## Maximum atomic spin moment and gap between filled and empty levels for point defects in crystals that contain nitrogen

Listed: 8 point defects in crystals that contain nitrogen, with their maximum atomic spin moment and gap between filled and empty levels from PBEsol calculations in Quantum ESPRESSO.

| crystal | crystal structure | defect | max. spin moment of an atom (μB) | gap between filled and empty levels (eV) |
|---|---|---|---|---|
| Ga5InN6 | R3 | Ni-doped, cell of 24 atoms | 1.56 | 0.07 |
| ScN | zinc blende | Sc vacancy, cell of 31 atoms | 0.44 | 0.42 |
| ScGa2InN4 | Pm | C-doped, cell of 32 atoms | 0.41 | 0.33 |
| Si3Ge2SnN8 | Pm | 6.25% C | 0.38 | 0.52 |
| ScAl6GaN8 | C2/m | N vacancy (next to 4 Al, 1 Ga and 1 Sc), cell of 47 atoms | 0.19 | 0.00 |
| YScGa4N6 | Cm | 12.5% Zn | 0.19 | 0.00 |
| Y2C3N6 | C2/m | Se-doped, cell of 33 atoms | 0.10 | 0.56 |
| BN | – | N vacancy, sheet, cell of 31 atoms | 0.05 | 0.37 |

Mean gap between filled and empty levels: 0.10 eV for the 4 crystals that contain gallium, 0.47 eV for the rest. No clear link between gap between filled and empty levels and maximum atomic spin moment is visible here.